Calculated phonon-limited resistivity at 300 K and electron–phonon coupling constant of crystals of space group P6/mmm

For 19 crystals of space group P6/mmm, the phonon-limited resistivity at 300 K and electron–phonon coupling constant were calculated with PBEsol in the unnamed code and are given in the table.

| crystal | resistivity from phonons at 300 K (μΩ cm) | electron–phonon coupling λ |
|---|---|---|
| Ni3CuSn2 | 8 | 0.1 |
| InNi3Sn2 | 8 | 0.1 |
| CoSn | 10 | 0.2 |
| NaAu2 | 4 | 0.2 |
| SrPt6B2 | 8 | 0.2 |
| In2Ni3Sn | 9 | 0.2 |
| SrAg5 | 7 | 0.2 |
| TaCu2 | 11 | 0.2 |
| YCu5 | 10 | 0.2 |
| CaPd5 | 17 | 0.4 |
| SrGa2 | 31 | 0.4 |
| In2Ni3Au | 17 | 0.4 |
| CaZn5 | 12 | 0.4 |
| LaPt5 | 21 | 0.4 |
| SrZn5 | 14 | 0.4 |
| Cu2W | 26 | 0.5 |
| LaCu5 | 22 | 0.5 |
| Nb4Al3 | 58 | 0.9 |
| Ta4Al3 | 58 | 0.9 |

Where the phonon-limited resistivity at 300 K is higher, the electron–phonon coupling constant is mostly larger too. Compare Ni3CuSn2 with NaAu2: phonon-limited resistivity at 300 K 8 μΩ cm against 4 μΩ cm, electron–phonon coupling constant 0.1 against 0.2. The phonon-limited resistivity at 300 K of Ni3CuSn2 is higher, yet its electron–phonon coupling constant is smaller. Likewise, InNi3Sn2 and SrAg5 do not follow the trend. Of the two, InNi3Sn2 has the higher phonon-limited resistivity at 300 K (8 μΩ cm against 7 μΩ cm), while its electron–phonon coupling constant, 0.1, is smaller than the 0.2 of SrAg5.